Computed minimum direct gap and mean nearest-neighbour distance for crystals of three elements

For 10 crystals of three elements, the minimum direct gap and mean nearest-neighbour distance were calculated with rSCAN using GPAW 26.7.0. The results are tabulated below.

| crystal | structure | minimum direct gap (eV) | mean nearest-neighbour distance (Å) |
|---|---|---|---|
| Cd2TeSe | P3m1 | 0.629 | 2.7009 |
| BaCu2S2 | I4/mmm | 0.694 | 2.5716 |
| LiZnN | half-Heusler | 1.067 | 2.1082 |
| GaAlAs2 | P3m1 | 1.189 | 2.4567 |
| LiZnAs | half-Heusler | 1.190 | 2.5580 |
| VFeP | half-Heusler | 1.229 | 2.3002 |
| MgZn2O3 | P6_3mc | 1.897 | 1.9680 |
| Ge2SiN4 | spinel | 2.271 | 1.8493 |
| SiSnC2 | P3m1 | 2.354 | 1.9719 |
| AlBN2 | R3m | 4.636 | 1.6395 |

The mean nearest-neighbour distance was largest for Cd2TeSe, with 2.7009 Å, and smallest for AlBN2, with 1.6395 Å. The minimum direct gap mostly fell as the mean nearest-neighbour distance rose across the table. An exception appeared between LiZnAs and LiZnN. The mean nearest-neighbour distance was 2.5580 Å for LiZnAs and 2.1082 Å for LiZnN, but the minimum direct gap was 1.190 eV and 1.067 eV, so the minimum direct gap of LiZnAs was larger.